Calculated Debye temperature and Young's modulus for crystals of space group Pm

For 10 crystals of space group Pm, I calculated the Debye temperature and Young's modulus with PET-OMAD-S in UPET, and the results are in the table below.

| crystal | elastic Debye temperature (K) | Young's modulus (GPa) |
|---|---|---|
| Sc2Al3Ga3N8 | 613 | 199 |
| TiTaNbCN2 | 577 | 346 |
| ZrSi4GeN8 | 576 | 162 |
| HfTi2TaSi8 | 508 | 225 |
| ZrTi3Si2Ge2 | 499 | 205 |
| HfSi3GeSnN8 | 433 | 130 |
| ZrHfPd2Si4 | 306 | 112 |
| ZrPt3Si3Ge | 276 | 128 |
| Al3InSb3As | 261 | 68 |
| AlIn5Sb4N2 | 209 | 55 |

Where the Debye temperature is higher, the Young's modulus tends to be higher too. Sc2Al3Ga3N8 doesn't follow this. Its Debye temperature is higher than that of HfTi2TaSi8 (613 K against 508 K), yet its Young's modulus, 199 GPa, is lower than the 225 GPa of HfTi2TaSi8. TiTaNbCN2 and ZrSi4GeN8 have nearly the same Debye temperature (577 K and 576 K), but clearly different values of the Young's modulus: 346 GPa against 162 GPa. Sc2Al3Ga3N8 has the highest Debye temperature in the table, at 613 K, and AlIn5Sb4N2 the lowest, at 209 K.